### Crystals of space group P3m1 compared by isotopically pure lattice thermal conductivity at 300 K and elastic constant C12

The following table brings together 14 crystals of space group P3m1, with isotopically pure lattice thermal conductivity at 300 K and elastic constant C12 for each, as calculated with PBEsol in the program VASP.

```
crystal	lattice thermal conductivity at 300 K, single isotopes (W/(m K))	C12 (GPa)
Si3Ge	67.10	50.14
GaAlP2	50.17	57.16
MgZn3Se4	11.45	46.28
Al2GaSbP2	24.01	45.94
MgZn2O3	37.40	108.84
Zn3TeS2	10.70	43.78
Al2AsP	45.12	55.61
Sc2InN3	46.76	115.42
AlGa2N3	142.26	118.53
Al3SbP2	25.63	45.31
GaAlSb2	25.80	35.12
MgBeSe2	16.47	39.44
GaAlAs2	32.78	47.74
ScAlP2	8.04	55.41
```

In most cases, the crystals with the higher isotopically pure lattice thermal conductivity at 300 K are also the ones with the higher elastic constant C12. The trend does not always hold. GaAlSb2 has a higher isotopically pure lattice thermal conductivity at 300 K than ScAlP2 (25.80 W/(m K) against 8.04 W/(m K)), yet its elastic constant C12 is lower: 35.12 GPa compared with 55.41 GPa. ScAlP2 has the lowest isotopically pure lattice thermal conductivity at 300 K in the table (8.04 W/(m K)), and AlGa2N3 the highest (142.26 W/(m K)). Replacing a single element with the next one down its group of the periodic table lowers the isotopically pure lattice thermal conductivity at 300 K at every step: GaAlP2 50.17 W/(m K), GaAlAs2 32.78 W/(m K), GaAlSb2 25.80 W/(m K).